Calculations with PBE in FLEUR give the Drude plasma energy and product of resistivity and mean free path of the 14 crystals of two elements shown in the table. Before the calculations, each structure was relaxed using PBEsol. The mean atomic mass column is derived from the formula of each crystal, not calculated.

| crystal | structure | Drude plasma energy (eV) | mean atomic mass (u) | resistivity × mean free path (×10⁻¹⁶ Ω m²) |
|---|---|---|---|---|
| RhIr | P4/mmm | 9.897 | 148 | 3.64 |
| ZnAu | CsCl type | 9.494 | 131 | 8.18 |
| CdAg | CsCl type | 9.250 | 110 | 8.87 |
| ZnPt | WC type | 7.726 | 130 | 7.45 |
| WMo | CsCl type | 7.597 | 140 | 7.07 |
| NiRu | R-3m | 7.573 | 80 | 4.60 |
| ZrB | rock salt | 6.806 | 51 | 7.17 |
| TiRu | CsCl type | 4.998 | 74 | 14.37 |
| AlIr | CsCl type | 4.357 | 110 | 23.19 |
| ScCd | CsCl type | 4.161 | 79 | 11.28 |
| AlCo | CsCl type | 4.002 | 43 | 17.21 |
| ScAs | rock salt | 3.104 | 60 | 37.83 |
| YSb | rock salt | 2.674 | 105 | 51.60 |
| TiSi | rock salt | 2.380 | 38 | 35.24 |

At one end of the Drude plasma energy range stands RhIr with 9.897 eV. At the other end stands TiSi with 2.380 eV. In general, the higher the Drude plasma energy, the smaller the product of resistivity and mean free path, although the trend is not strict. Compare ZnAu and NiRu: the Drude plasma energy is 9.494 eV for ZnAu and 7.573 eV for NiRu, so ZnAu has the higher Drude plasma energy. Its product of resistivity and mean free path, however, is larger: 8.18 ×10⁻¹⁶ Ω m² against 4.60 ×10⁻¹⁶ Ω m².